## A computational survey of density and volume per atom in crystals of the NiAs type

The density and volume per atom of 9 crystals of the NiAs type were determined by PBE calculations in VASP 6.6.1 and are presented below. The mean atomic mass listed in the table is derived from the composition rather than from the calculations. A slight overestimation of volume is typical of PBE, which leads to densities marginally below measured values.

| crystal | density (g/cm³) | volume per atom (Å³) | mean atomic mass (u) |
|---|---|---|---|
| PtPb | 14.4 | 23.13 | 201.14 |
| PtSn | 12.5 | 20.89 | 156.90 |
| PtGe | 12.7 | 17.53 | 133.86 |
| PtB | 14.5 | 11.82 | 102.95 |
| GaSb | 6.4 | 24.72 | 95.74 |
| LiBr | 3.5 | 20.84 | 43.42 |
| MnSi | 4.8 | 14.24 | 41.51 |
| ZnO | 6.6 | 10.18 | 40.69 |
| LiO | 2.4 | 7.98 | 11.47 |

With some exceptions, the crystals with a higher mean atomic mass also show a larger volume per atom. A counterexample is given by PtSn and GaSb. With a mean atomic mass of 156.90 u, PtSn exceeds GaSb (95.74 u) in this respect, but its volume per atom, 20.89 Å³, is smaller than the 24.72 Å³ found for GaSb. The largest volume per atom in the table, 24.72 Å³, belongs to GaSb, and the smallest, 7.98 Å³, to LiO.